**Computed values for crystals of two elements: shear modulus, band gap and Poisson's ratio**

The table lists the shear modulus, band gap and Poisson's ratio of 6 crystals of two elements. All values were calculated with PBE+SOC in SIESTA.

```json
[
  {"crystal": "CsF (zinc blende)", "shear modulus (GPa)": 3.18, "band gap (eV)": 4.6, "Poisson's ratio": 0.4271},
  {"crystal": "CsF (P6_3/mmc)", "shear modulus (GPa)": 4.18, "band gap (eV)": 4.8, "Poisson's ratio": 0.3975},
  {"crystal": "MgTe (zinc blende)", "shear modulus (GPa)": 13.19, "band gap (eV)": 2.1, "Poisson's ratio": 0.3325},
  {"crystal": "MgS (zinc blende)", "shear modulus (GPa)": 19.12, "band gap (eV)": 3.3, "Poisson's ratio": 0.3389},
  {"crystal": "HfN (rock salt)", "shear modulus (GPa)": 142.13, "band gap (eV)": 0.0, "Poisson's ratio": 0.2618},
  {"crystal": "ZrN (rock salt)", "shear modulus (GPa)": 145.90, "band gap (eV)": 0.0, "Poisson's ratio": 0.2476}
]
```

Of all entries, the shear modulus of ZrN is highest (145.90 GPa). That of CsF (zinc blende) is lowest (3.18 GPa). Crystals with a higher Poisson's ratio mostly have a lower shear modulus. This is a tendency, not a strict rule. One exception is MgS compared with MgTe: MgS has the higher Poisson's ratio of the two (0.3389 against 0.3325), yet its shear modulus is higher (19.12 GPa against 13.19 GPa).